Calculated distance to the site's neighbours, maximum atomic spin moment and change in volume per atom of point defects in crystals that contain palladium

For 6 point defects in crystals that contain palladium, the distance to the site's neighbours, maximum atomic spin moment and change in volume per atom were calculated with PBEsol using the unnamed plane-wave code and are given below.

| crystal | crystal structure | defect | mean distance to neighbours (Å) | max. spin moment of an atom (μB) | change in volume (%) |
|---|---|---|---|---|---|
| MnPd | CsCl type | Cr-doped, cell of 32 atoms | 2.6606 | 3.87 | 0.103 |
| MnPdGe | P-62m | Mo-doped, cell of 27 atoms | 2.8094 | 3.53 | 1.026 |
| FePd3 | Cu3Au type | Ni-doped, cell of 32 atoms | 2.7039 | 3.31 | -0.365 |
| Ni5Pd2Pt | P4/mmm | 25% Fe | 2.5306 | 2.87 | -1.704 |
| Co9Pd5 | P3m1 | 3.7% Fe | 2.5610 | 2.66 | 0.064 |
| PdPt4 | C2/m | 3.57% Ni, +0.5% biaxial strain in the (001) plane | 2.7255 | 0.77 | -0.531 |

The largest change in volume per atom in the table is found for Mo-doped MnPdGe (1.026 %), the smallest for Ni5Pd2Pt with 25% Fe (-1.704 %). Crystals with a larger maximum atomic spin moment tend to have a larger change in volume per atom as well. An exception is formed by Cr-doped MnPd and Mo-doped MnPdGe: Cr-doped MnPd has the larger maximum atomic spin moment (3.87 μB against 3.53 μB), yet its change in volume per atom is smaller (0.103 % against 1.026 %).